### Computed longitudinal speed of sound, density and Debye temperature for crystals that contain zinc

The table below lists the longitudinal speed of sound, density and Debye temperature of 11 crystals that contain zinc. All values were calculated with SevenNet-l3i5 in SevenNet 0.13.0.

| crystal | structure | longitudinal speed of sound (km/s) | density (g/cm³) | elastic Debye temperature (K) |
|---|---|---|---|---|
| MgZn13 | Fm-3c | 3.63 | 6.331 | 182.2 |
| ZnCdTeSe | Pmm2 | 3.50 | 5.394 | 188.7 |
| Y2ZnPt | P4/mmm | 3.72 | 8.124 | 197.3 |
| Zn2TeSe | P3m1 | 3.82 | 5.244 | 217.8 |
| ZnCdSi2As4 | I-4 | 4.38 | 4.701 | 252.3 |
| Zn2Ge2AsP3 | C2 | 4.96 | 4.340 | 307.4 |
| MgZn2S3 | P3m1 | 5.46 | 3.286 | 332.6 |
| ScZn4InO7 | P6_3/mmc | 6.12 | 5.295 | 424.8 |
| MgZnSn2O6 | R3 | 6.04 | 5.937 | 451.3 |
| HfZn2GeO6 | R3 | 6.40 | 7.306 | 504.8 |
| Sc4ZnCdO8 | F-43m | 6.92 | 4.486 | 506.6 |

On the whole, the Debye temperature increased with the longitudinal speed of sound, so that crystals with a higher longitudinal speed of sound mostly had a higher Debye temperature. An exception to this tendency was MgZn13: its longitudinal speed of sound was higher than that of ZnCdTeSe (3.63 km/s against 3.50 km/s), yet its Debye temperature was lower (182.2 K against 188.7 K). For the rest of the table the mean longitudinal speed of sound was 4.21 km/s, whereas for the 4 crystals that contain oxygen it was 6.37 km/s.